**Densities of states near the Fermi level for a set of crystals that contain oxygen**

Using GPAW with r2SCAN, we calculated the densities of states near the Fermi level of 16 crystals that contain oxygen. The results are tabulated here. The formula alone determines the mean atomic mass listed in the table.

```
crystal	structure	DOS within 0.2 eV of the Fermi level (states/eV per atom)	mean atomic mass (u)
InSnO4	I-4m2	1.10	49.6
MgCuO2	R3m	0.70	30.0
KRu2BiO6	P4/mmm	0.42	54.6
RuWO4	Cmmm	0.40	58.2
VCoO4	Cmmm	0.35	29.0
CrReO6	P4/mmm	0.28	41.8
NbMoO5	I4mm	0.28	38.4
FeRuBi2O6	Cm	0.26	67.1
HgNO3	R3m	0.25	52.5
SrNbO3	cubic perovskite	0.24	45.7
TaO2	I4_1/amd	0.21	71.0
Sr2RuSnO6	P4/mmm	0.19	49.1
SrCrInO4	I4mm	0.12	45.5
K2ZrWO6	P4/mmm	0.09	44.9
As2SeO2	I4/mmm	0.04	52.2
GeO2	fluorite	0.01	34.9
```

In this set, mean atomic mass and density of states near the Fermi level appear unrelated.